# Table of change in volume per atom and distance to the site's neighbours: point defects in crystals that contain scandium

For 8 point defects in crystals that contain scandium, UPET calculations at the PET-OMat-S level give the change in volume per atom and distance to the site's neighbours shown below.

\begin{tabular}{lrrrr}
\hline
crystal & crystal structure & defect & change in volume (\%) & mean distance to neighbours (Å) \\
\hline
ScV2AgO7 & C2 & W-doped, cell of 33 atoms & 0.3 & 1.842 \\
Sc2CdS4 & spinel & 12.5\% Sb & 4.5 & 2.845 \\
ScIn3N4 & Pm-3m & 25\% C & 2.0 & 2.349 \\
Sc2AlGaN4 & I-4 & 25\% Pb & 4.2 & 2.321 \\
YSc2In2N5 & R3m & 20\% C & 2.2 & 2.422 \\
YSc2N3 & Pmmm & Se-doped, cell of 24 atoms & 5.7 & 2.596 \\
ScAlCl6 & R-3 & Ge-doped, cell of 32 atoms & 2.9 & 2.521 \\
ScSnSe2I & I-4m2 & Li-doped, cell of 25 atoms & -3.0 & 2.969 \\
\hline
\end{tabular}

The distance to the site's neighbours is largest for Li-doped ScSnSe2I, at 2.969 Å, and smallest for W-doped ScV2AgO7, at 1.842 Å. No clear link between change in volume per atom and distance to the site's neighbours appears here.